## Selected crystals of space group Fm-3m and their calculated Debye temperature and volume per atom

The following table presents the Debye temperature and volume per atom of 14 crystals of space group Fm-3m, as calculated with SevenNet-0 using SevenNet 0.13.0.

```
crystal    elastic Debye temperature (K)  volume per atom (Å³)
Ba6SnPbO2                          170.7                33.985
Cs2LiLaF6                          177.9                18.995
Ba2TaSnO6                          367.9                15.404
Ba2NbSnO6                          422.1                14.982
HfVIr6                             267.9                14.931
BaSrHf2O6                          482.3                14.525
Ba2LaPO6                           416.2                14.357
BaCaHf2O6                          496.9                14.349
Li3As                              367.8                14.329
Ba2ZrRuO6                          447.6                14.320
Ba2TiRuO6                          467.1                13.241
Sr2HfTiO6                          543.4                13.184
CaV2O6                             717.5                11.803
Ca2MgSO6                           682.1                10.418
```

The largest volume per atom in the table belongs to Ba6SnPbO2, with 33.985 Å³. The smallest volume per atom is that of Ca2MgSO6, with 10.418 Å³. The table shows a tendency for the Debye temperature to decrease as the volume per atom increases, such that crystals with a larger volume per atom mostly have a lower Debye temperature.

A counterexample is provided by Ba2NbSnO6 and Li3As. With a volume per atom of 14.982 Å³, Ba2NbSnO6 exceeds the 14.329 Å³ of Li3As in this respect, yet its Debye temperature is higher: 422.1 K, as opposed to 367.8 K for Li3As. Another exception concerns Ba2TaSnO6, whose volume per atom of 15.404 Å³ is larger than the 14.931 Å³ of HfVIr6, while its Debye temperature of 367.9 K is nonetheless higher than the 267.9 K of HfVIr6. The 3 crystals that contain tin have a mean volume per atom of 21.457 Å³, while the remaining crystals have a mean of 14.041 Å³.